We ran PBEsol in the unnamed code on 8 crystals of four elements. What came out is the density, net spin moment per atom and mean nearest-neighbour distance you see in the table. The mean atomic mass isn't a calculated result. It follows straight from the formula.

```
crystal      structure  density (g/cm³)  mean atomic mass (u)  net moment per atom (μB)  mean nearest-neighbour distance (Å)
La2AlFeO6        Fm-3m            7.090                  45.7                     0.100                                 2.03
TiNbV2O8          Cmmm            4.936                  30.9                     0.249                                 1.94
Sr2LaRuO6          R-3            5.852                  51.1                     0.300                                 2.10
Ti2CoNiO6           R3            5.199                  30.9                     0.500                                 1.90
KNaCr2F8          Immm            3.057                  26.5                     0.500                                 1.98
Sr2Mn2ZnSb3       I4mm            5.835                  89.5                     0.774                                 2.86
Ba2Mn2Bi2O    P6_3/mmc            7.051                 116.9                     1.378                                 2.55
Fe3CoNiPd         Amm2            9.326                  65.3                     1.730                                 2.48
```

Now compare the mean atomic mass with the density. A higher mean atomic mass mostly comes with a higher density. Here's an exception. The mean atomic mass of Sr2Mn2ZnSb3, 89.5 u, is higher than the 45.7 u of La2AlFeO6. Even so, the density of Sr2Mn2ZnSb3 is lower: 5.835 g/cm³, where La2AlFeO6 has 7.090 g/cm³. Density is mean atomic mass divided by volume per atom. Sr2Mn2ZnSb3 has the heavier atoms. But its atoms take 25.46 Å³ each, and those of La2AlFeO6 take 10.69 Å³. The extra room more than makes up for the mass. That is why Sr2Mn2ZnSb3 is less dense.